## Density of states near the Fermi level and defect formation energy of hydrogen interstitials in crystals that contain nickel

For 15 hydrogen interstitials in crystals that contain nickel, PBE calculations in VASP yield the density of states near the Fermi level and defect formation energy shown in the table.

| crystal | crystal structure | defect | DOS within 0.4 eV of the Fermi level (states/eV per atom) | defect formation energy (eV) |
|---|---|---|---|---|
| Co2NiSi6 | P-3m1 | H interstitial, cell of 37 atoms | 0.208 | 0.986 |
| NiIrSi2 | Pmn2_1 | H interstitial, cell of 33 atoms | 0.229 | 0.717 |
| NiPt3Si3Ge | Pm | H interstitial, cell of 33 atoms | 0.296 | 1.127 |
| Al3NiAg2 | P4/mmm | H interstitial, cell of 25 atoms | 0.299 | 1.037 |
| TiCoNiSi6 | P3m1 | H interstitial, cell of 37 atoms | 0.301 | 0.464 |
| NiB | Cmcm | H interstitial, cell of 25 atoms | 0.338 | 1.491 |
| AlNi | R-3m | H interstitial, +1.6% biaxial strain in the (0001) plane, cell of 33 atoms | 0.463 | 0.297 |
| Ni3Si | Cu3Au type | H interstitial, cell of 33 atoms | 0.484 | -0.110 |
| NiSbTe4 | P2/m | H interstitial, cell of 25 atoms | 0.553 | 0.584 |
| Ni2B | I4/mcm | H interstitial, cell of 25 atoms | 0.569 | 0.441 |
| FeNi3 | Cu3Au type | H interstitial, cell of 33 atoms | 0.858 | 0.121 |
| Zr2Ni | I4/mcm | H interstitial, cell of 25 atoms | 1.097 | -0.640 |
| NiPt | P4/mmm | H interstitial, cell of 33 atoms | 1.404 | 0.243 |
| Ni2PdPt | Pmmm | H interstitial, cell of 33 atoms | 1.433 | 0.056 |
| Ni | fcc | H interstitial, cell of 28 atoms | 1.485 | 0.098 |

At 1.485 states/eV per atom, the density of states near the Fermi level of the H interstitial in Ni is the highest in the set. The H interstitial in Co2NiSi6 has the lowest, 0.208 states/eV per atom. A higher density of states near the Fermi level usually goes with a lower defect formation energy in this set. Compare the H interstitial in NiB and the H interstitial in NiIrSi2. The density of states near the Fermi level of the H interstitial in NiB is higher, 0.338 states/eV per atom against 0.229 states/eV per atom, yet its defect formation energy of 1.491 eV is higher than the 0.717 eV of the H interstitial in NiIrSi2.

The defects carry no charge. Their energies assume that atoms are exchanged with the pure elements.